### Values of volume per atom and density for crystals that contain phosphorus

The volume per atom and density shown here for 18 crystals that contain phosphorus come from PBE calculations run in VASP. Unlike the other columns, the mean atomic mass is simply worked out from each formula.

| crystal | structure | volume per atom (Å³) | density (g/cm³) | mean atomic mass (u) |
|---|---|---|---|---|
| GeP3 | P4/mmm | 15.51 | 4.431 | 41 |
| Sc4BP3 | Pm-3m | 18.00 | 3.270 | 35 |
| In3PN2 | Cmmm | 18.79 | 5.942 | 67 |
| GeP4 | Im-3m | 18.91 | 3.451 | 39 |
| AlP | P6_3/mmc | 19.88 | 2.420 | 29 |
| Sc2SbP3 | R-3m | 20.27 | 4.159 | 51 |
| GaIn3P4 | Pm-3m | 20.36 | 5.486 | 67 |
| Ga2P | F-43m | 20.66 | 4.566 | 57 |
| Al4BSbP2 | Cmm2 | 20.96 | 2.995 | 38 |
| In2P | P6/mmm | 23.96 | 6.021 | 87 |
| SbP2 | C2/c | 24.19 | 4.204 | 61 |
| In3P | Fm-3m | 24.75 | 6.297 | 94 |
| In3P | P6/mmm | 24.88 | 6.264 | 94 |
| InP | wurtzite | 26.44 | 4.578 | 73 |
| InP | P4_2/mnm | 27.86 | 4.345 | 73 |
| Y2P | I4_1/amd | 27.93 | 4.138 | 70 |
| Bi3P2 | R-3c | 29.13 | 7.854 | 138 |
| PTe2 | Pn-3m | 34.71 | 4.564 | 95 |

Crystals with a larger volume per atom tend to have a higher mean atomic mass as well. Al4BSbP2 and In3PN2 go against the trend. With 20.96 Å³ against 18.79 Å³, Al4BSbP2 has the larger volume per atom, yet its mean atomic mass of 38 u is lower than the 67 u of In3PN2. The volume per atom ranges from 15.51 Å³ for GeP3 up to 34.71 Å³ for PTe2.